# Calculated distance to the site's neighbours and substitution energy for point defects in crystals that contain silicon

Below are 8 point defects in crystals that contain silicon. For each one, the table shows the distance to the site's neighbours and substitution energy that come out of our PET-OMat-S calculations in UPET.

```
crystal	crystal structure	defect	mean distance to neighbours (Å)	substitution energy (eV)
SiGe5N8	I-4	Sb-doped, cell of 28 atoms	1.98	2.93
HfCoNiSi2	I-4m2	Cu-doped, cell of 25 atoms	2.35	1.77
TiSi4C5	R3m	Al-doped, cell of 40 atoms	2.00	1.45
CoNiSi4	P4/mmm	Mn-doped, cell of 24 atoms	2.32	1.05
Si3Ge7	R3m	Al-doped, cell of 30 atoms	2.48	0.33
CeMo2Si2C	Cmmm	La-doped, +1% biaxial strain in the (110) plane, cell of 24 atoms	2.73	0.18
HfSiC2	Cm	P-doped, cell of 32 atoms	2.39	-0.12
TiSiC2	Cm	N-doped, cell of 40 atoms	1.95	-3.06
```

Distance to the site's neighbours goes up and down with no clear relation to substitution energy in these crystals. La-doped CeMo2Si2C has the largest distance to the site's neighbours in the table, 2.73 Å, and N-doped TiSiC2 has the smallest, 1.95 Å. These are neutral defects, and the energies assume atoms are exchanged with the pure elements.